**Lattice parameter a and maximum zone-centre phonon frequency without LO shift in a set of crystals of the CsCl type that contain iridium**

The following table gives the lattice parameter a and maximum zone-centre phonon frequency without LO shift for 8 crystals of the CsCl type that contain iridium. The values are results of PET-OMAD-S calculations run in UPET 0.3.1.

```
crystal,a (Å),"max. phonon at Γ, no LO shift (cm⁻¹)"
YIr,3.383,152
IrPb,3.352,104
LuIr,3.317,126
ScIr,3.188,211
AuIr,3.141,177
GaIr,3.019,179
AlIr,2.989,286
CuIr,2.937,245
```

The lattice parameter a ranges from 2.937 Å for CuIr to 3.383 Å for YIr. In general, the lattice parameter a is smaller where the maximum zone-centre phonon frequency without LO shift is higher. A counterexample is provided by YIr and IrPb. The former has the higher maximum zone-centre phonon frequency without LO shift, 152 cm⁻¹ as opposed to 104 cm⁻¹, but the larger lattice parameter a, 3.383 Å as opposed to 3.352 Å.